### Calculated net spin moment per atom, mean nearest-neighbour distance and work function of films with (0001) faces

This table contains calculated values of net spin moment per atom, mean nearest-neighbour distance and work function for 12 films with (0001) faces. All calculations were done in VASP 6.6.1 using PBE.

| crystal | crystal structure | film | net moment per atom (μB) | mean nearest-neighbour distance (Å) | work function (eV) |
|---|---|---|---|---|---|
| Cr2CN(0001) | P-3m1 | 8.1 Å | 0.00 | 1.9037 | 4.16 |
| Fe4CoNi2(0001) | R-3m | 5.7 Å | 2.13 | 2.3361 | 3.75 |
| Pr2O3(0001) | P-3m1 | 6.0 Å | 0.80 | 2.3753 | 3.38 |
| Co5Rh2(0001) | – | 14 Å, Rh at the surface | 1.34 | 2.4805 | 5.21 |
| Co3Ir(0001) | P6_3/mmc | 6.2 Å | 1.35 | 2.4958 | 5.09 |
| Mn3Ge(0001) | P6_3/mmc | 6.3 Å | 1.45 | 2.5086 | 4.51 |
| Mn3Sn(0001) | P6_3/mmc | 8.6 Å | 1.76 | 2.5620 | 4.39 |
| ZrFe(0001) | – | 8 Å, Fe at the surface | 1.04 | 2.5776 | 4.24 |
| MnZn3(0001) | P6_3/mmc | 8.7 Å | 0.90 | 2.6722 | 4.29 |
| CrMo2Sn6(0001) | – | 7 Å, Mo at the surface | 0.52 | 2.8255 | 4.25 |
| CrSn2(0001) | – | 7 Å, Cr at the surface | 1.13 | 2.8575 | 4.05 |
| Sm(0001) | hcp | 6.1 Å | 6.52 | 3.6780 | 2.88 |

The largest mean nearest-neighbour distance in the table is that of Sm(0001), 3.6780 Å, and the smallest is that of Cr2CN(0001), 1.9037 Å. Comparing the mean nearest-neighbour distance with the net spin moment per atom for these crystals gives no clear relation.